## Crystals that contain palladium and their calculated density of states near the Fermi level, density and volume per atom

For 10 crystals that contain palladium, we calculated the density of states near the Fermi level, density and volume per atom with vdW-DF3-opt1, using Quantum ESPRESSO, and collect the results in the following table.

```
crystal     structure  DOS within 0.2 eV of the Fermi level (states/eV per atom)  density (g/cm³)  volume per atom (Å³)
CoNiPd2Si4         Pm                                                      0.263            6.912                  13.3
NiPd2RuSi4         Pm                                                      0.244            7.329                  13.7
CoPdO2           R-3m                                                      0.183            8.114                  10.1
NiPd2IrSi4         Pm                                                      0.243            8.534                  14.0
PdRuO2           R-3m                                                      0.758            8.795                  11.3
PdTe        NiAs type                                                      0.485            9.093                  21.4
AlPd7           Fm-3m                                                      1.339           10.950                  14.6
InPd5           P-62m                                                      0.804           11.565                  15.5
TaPd           P4/nmm                                                      0.579           14.659                  16.3
TaPd             R-3m                                                      0.832           14.753                  16.2
```

The density of states near the Fermi level is highest for AlPd7 (1.339 states/eV per atom) and lowest for CoPdO2 (0.183 states/eV per atom). Looking down the table, one sees that the density of states near the Fermi level mostly follows the density: crystals with a higher density usually have a higher density of states near the Fermi level. CoPdO2 is an exception to this trend: its density is higher than that of CoNiPd2Si4 (8.114 g/cm³ against 6.912 g/cm³), yet its density of states near the Fermi level is lower (0.183 states/eV per atom against 0.263 states/eV per atom).